# Films with (11-20) faces: ionisation energy and minimum direct gap

For 16 films with (11-20) faces, ionisation energy and minimum direct gap were computed with the unnamed plane-wave code at the PBEsol level and are collected below.

```
crystal             crystal structure                     film  ionisation energy (eV)  minimum direct gap (eV)
SrCdSnH2(11-20)                  P3m1                   11.9 Å                     4.3                      0.7
Y2ScGaN4(11-20)                   R3m                    8.2 Å                     3.2                      0.7
Al2SbP(11-20)                     R3m                   14.4 Å                     4.8                      0.8
HfSiC2(11-20)                     R3m                    6.6 Å                     3.9                      0.9
GaSb(11-20)                  wurtzite                   10.8 Å                     4.7                      1.0
AlInSbAs(11-20)                  P3m1                    6.5 Å                     5.1                      1.0
Hg2SeS(11-20)                    P3m1                    4.2 Å                     5.4                      1.3
AlIn2P3(11-20)                   P3m1                    8.1 Å                     5.4                      1.6
MgCd3Te4(11-20)                   R3m                    9.2 Å                     5.4                      1.7
AlP(11-20)                   wurtzite                    9.7 Å                     5.8                      1.8
NaBiS2(11-20)                    R-3m                    8.1 Å                     4.8                      2.0
MgZn2Cd2Te5(11-20)                R3m                    4.5 Å                     5.5                      2.3
Be4CdSe2S3(11-20)                 R3m                    5.4 Å                     6.1                      2.3
La2MgHfSeO5(11-20)                  –  11 Å, Se at the surface                     6.8                      2.7
Ca2SF2(11-20)                   P-3m1                    9.7 Å                     4.6                      3.1
Al2O3(11-20)                      R3m                    6.0 Å                     6.7                      4.1
```

The highest ionisation energy in the table belongs to La2MgHfSeO5(11-20) (6.8 eV), the lowest to Y2ScGaN4(11-20) (3.2 eV). Where the minimum direct gap is larger, the ionisation energy is usually higher too. For Ca2SF2(11-20) and Hg2SeS(11-20), the trend is reversed: 3.1 eV against 1.3 eV in minimum direct gap, but 4.6 eV against 5.4 eV in ionisation energy, so the ionisation energy of Ca2SF2(11-20) is lower. The trend is also broken by NaBiS2(11-20), whose minimum direct gap (2.0 eV) is larger than that of AlIn2P3(11-20) (1.6 eV) but whose ionisation energy (4.8 eV) is lower than the 5.4 eV found for AlIn2P3(11-20). A mean ionisation energy of 6.1 eV is found for the 3 crystals that contain selenium. The remaining crystals average 4.9 eV.